### Calculated surface energy and electron affinity for films that contain titanium

Each row of the table is one of 8 films that contain titanium, and the columns give the surface energy and electron affinity. All values come from calculations with PBEsol, run in GPAW 26.7.0.

```
crystal,crystal structure,film,surface energy (J/m²),electron affinity (eV)
SrCaTi2O6(100),I-42m,5.4 Å,0.934,2.4
Sc2TiSiO7(010),Cm,13.0 Å,1.285,2.5
TiC(110),zinc blende,14.9 Å,2.061,3.4
ZrTiO4(100),Pmn2_1,7.8 Å,0.490,3.6
TiSi3C4(11-20),P3m1,6.3 Å,2.433,4.0
TiSiC2(11-20),R3m,4.8 Å,2.269,4.1
Rb2TiCl6(111),Fm-3m,22.8 Å,0.068,4.5
TiPdSi2(010),Pmc2_1,4.8 Å,1.437,4.6
```

There is no clear connection between the surface energy and the electron affinity among these crystals.